## Change in volume per atom and maximum gap near the Fermi level across point defects in crystals that contain selenium

Here you will find 15 point defects in crystals that contain selenium, each with its change in volume per atom and maximum gap near the Fermi level as calculated in VASP 6.6.1 at the PBE level.

```
crystal     crystal structure                                             defect  change in volume (%)  max. gap near the Fermi level (eV)
KNaSe                    Pnma                                             25% Cd                   2.3                               0.973
MgZnSeS                  Pmm2                         Br-doped, cell of 32 atoms                   2.2                               1.863
Zn2CdSe3                 P3m1                                           12.5% Al                   1.9                               0.554
Tl3AsSe3                  R3m                          I-doped, cell of 28 atoms                   1.8                               0.545
PbSe                rock salt                         Te-doped, cell of 32 atoms                   1.1                               0.401
Li2Se            antifluorite  6.25% Zn, +0.5% biaxial strain in the (110) plane                   1.0                               2.074
MgPbSeS                    Cm  25% Cl, −1.6% biaxial strain in the (11-20) plane                   0.8                               0.594
Ga2CdSe4                  I-4    10% Si, −0.5% biaxial strain in the (001) plane                   0.5                               1.316
ZnCd3Se2S2                 Pm                         Ga-doped, cell of 32 atoms                  -0.2                               0.549
MgCdSe2                  P3m1                                            5.56% P                  -0.5                               1.249
Cd8Te3SeS4               P3m1                                              25% P                  -0.6                               0.357
BaPbSeS                   R3m                          K-doped, cell of 28 atoms                  -0.8                               1.771
Zn2TeSe                  P3m1                          P-doped, cell of 36 atoms                  -0.9                               0.626
Ge2SnTeSe2               P3m1                         Ga-doped, cell of 24 atoms                  -2.1                               0.385
HgSe                   P3_221                         Zn-doped, cell of 24 atoms                  -3.5                               0.925
```

- Li2Se with 6.25% Zn has the largest maximum gap near the Fermi level in the table, at 2.074 eV, and Cd8Te3SeS4 with 25% P the smallest, at 0.357 eV.
- No clear link between the maximum gap near the Fermi level and the change in volume per atom shows up in these results.
- For the 3 crystals that contain tellurium, the mean maximum gap near the Fermi level is 0.456 eV, while the other crystals average 1.068 eV.